This table covers 10 films that contain titanium. For each crystal it gives the electron affinity, ionisation energy and minimum direct gap. The values come from calculations with LDA, run in GPAW. All structures had already been relaxed with PBEsol. This is a different method from the one used for the values.

| crystal | crystal structure | film | electron affinity (eV) | ionisation energy (eV) | minimum direct gap (eV) |
|---|---|---|---|---|---|
| TiSnS4(110) | Imma | 12.5 Å | 5.8 | 6.189 | 0.46 |
| TiO2(101) | I4_1/amd | 14.0 Å | 5.6 | 7.793 | 2.67 |
| TiGe2O6(001) | C2 | 5.8 Å | 5.0 | 7.493 | 2.48 |
| HfTiO4(100) | P-42_1m | 9.4 Å | 5.0 | 7.886 | 2.93 |
| Hf3Ti2O10(100) | – | 9 Å, Ti at the surface | 4.9 | 6.284 | 1.43 |
| ZrTiO4(100) | Pmma | 7.8 Å | 4.6 | 7.014 | 2.87 |
| BaTiAg2Se4(001) | I222 | 4.2 Å | 4.3 | 5.821 | 1.51 |
| ZrTiPb2O6(010) | Amm2 | 4.0 Å | 4.1 | 5.176 | 1.13 |
| Li2TiF6(001) | P4_2/mnm | 17.8 Å | 4.0 | 8.615 | 4.64 |
| TiSiC2(11-20) | P3m1 | 8.1 Å | 3.7 | 4.590 | 1.00 |

The minimum direct gap ranges from 0.46 eV for TiSnS4(110) to 4.64 eV for Li2TiF6(001). As a rule, a larger minimum direct gap goes with a higher ionisation energy in this table. Compare ZrTiPb2O6(010) with TiSnS4(110). The minimum direct gap is larger for ZrTiPb2O6(010) (1.13 eV against 0.46 eV). The ionisation energy is lower for ZrTiPb2O6(010) (5.176 eV against 6.189 eV). This runs against the tendency.